**Density of states near the Fermi level, mean nearest-neighbour distance and formation energy of crystals of four elements**

Below are calculated density of states near the Fermi level, mean nearest-neighbour distance and formation energy for 17 crystals of four elements. Method: LDA, program: VASP 6.6.1.

<table>
<tr><th>crystal</th><th>DOS within 0.2 eV of the Fermi level (states/eV per atom)</th><th>mean nearest-neighbour distance (Å)</th><th>formation energy (eV/atom)</th></tr>
<tr><td>CdCuSn2O4 (Pm)</td><td>0.144</td><td>2.0225</td><td>-1.1873</td></tr>
<tr><td>Ba2TiMnO6 (P4/mmm)</td><td>0.183</td><td>2.0926</td><td>-3.0104</td></tr>
<tr><td>ZrNbGe2O6 (P4/mmm)</td><td>0.359</td><td>2.1392</td><td>-2.2266</td></tr>
<tr><td>AlInSbN (R3m)</td><td>0.263</td><td>2.1402</td><td>-0.0921</td></tr>
<tr><td>Ba2TaRuO6 (Fm-3m)</td><td>0.457</td><td>2.1530</td><td>-2.9208</td></tr>
<tr><td>Ba2TiNbO6 (Fm-3m)</td><td>0.203</td><td>2.1624</td><td>-3.4363</td></tr>
<tr><td>K2TaBiO6 (P4/mmm)</td><td>0.230</td><td>2.1665</td><td>-2.2209</td></tr>
<tr><td>NbCrSiC (Pmm2)</td><td>0.662</td><td>2.1841</td><td>-0.0832</td></tr>
<tr><td>Zr2Ta2SiC3 (R3m)</td><td>0.325</td><td>2.2809</td><td>-0.7131</td></tr>
<tr><td>NiPd2PtSi4 (Pm)</td><td>0.258</td><td>2.3602</td><td>-0.6424</td></tr>
<tr><td>CdCoSb2S2 (Pm)</td><td>0.257</td><td>2.3899</td><td>-0.3138</td></tr>
<tr><td>Zr4CdSnC2 (P-6m2)</td><td>0.488</td><td>2.4777</td><td>-0.7525</td></tr>
<tr><td>TiTaW2Si4 (Pmm2)</td><td>0.406</td><td>2.5497</td><td>-0.2908</td></tr>
<tr><td>Cd4HgRh2Si (R3m)</td><td>0.378</td><td>2.6248</td><td>-0.0423</td></tr>
<tr><td>TaMnAlPt (F-43m)</td><td>0.948</td><td>2.6332</td><td>-0.4194</td></tr>
<tr><td>Ta2Nb2Bi3As (C2)</td><td>0.276</td><td>2.7099</td><td>0.1534</td></tr>
<tr><td>TaNbWMo3 (Cmm2)</td><td>0.511</td><td>2.7138</td><td>-0.0785</td></tr>
</table>

- The largest mean nearest-neighbour distance belongs to TaNbWMo3 (2.7138 Å), the smallest to CdCuSn2O4 (2.0225 Å).
- There is a rough trend. A higher formation energy usually comes with a larger mean nearest-neighbour distance.
- Compare AlInSbN and Zr4CdSnC2: AlInSbN has a formation energy of -0.0921 eV/atom and Zr4CdSnC2 one of -0.7525 eV/atom, so AlInSbN has the higher formation energy. Its mean nearest-neighbour distance is smaller, though: 2.1402 Å for AlInSbN, 2.4777 Å for Zr4CdSnC2.